Using rev-vdW-DF2 in VASP 6.6.1, we calculated the band gap, ionisation energy and layer spacing of 6 sheets that contain fluorine, and the results are collected in the table below.

```json
[
  {"crystal": "PbIF", "form": "2 layers", "band gap (eV)": 2.03, "ionisation energy (eV)": 6.552, "layer spacing (Å)": 9.13},
  {"crystal": "TlF", "form": "3 layers", "band gap (eV)": 3.10, "ionisation energy (eV)": 5.827, "layer spacing (Å)": 6.16},
  {"crystal": "SrBiS2F", "form": "2 layers", "band gap (eV)": 0.67, "ionisation energy (eV)": 5.399, "layer spacing (Å)": 13.98},
  {"crystal": "BaSnF4", "form": "2 layers", "band gap (eV)": 3.51, "ionisation energy (eV)": 5.771, "layer spacing (Å)": 11.01},
  {"crystal": "SnF4", "form": "3 layers", "band gap (eV)": 3.31, "ionisation energy (eV)": 10.888, "layer spacing (Å)": 3.98},
  {"crystal": "WO2F2", "form": "2 layers", "band gap (eV)": 2.43, "ionisation energy (eV)": 8.997, "layer spacing (Å)": 4.40}
]
```

No crystal in the table has an ionisation energy above that of SnF4, which comes to 10.888 eV, and none falls below that of SrBiS2F, at 5.399 eV. A larger layer spacing tends to go with a lower ionisation energy in this table. One pair that breaks the pattern is PbIF and TlF. Although PbIF has a larger layer spacing (9.13 Å, compared with 6.16 Å for TlF), its ionisation energy is higher (6.552 eV, compared with 5.827 eV).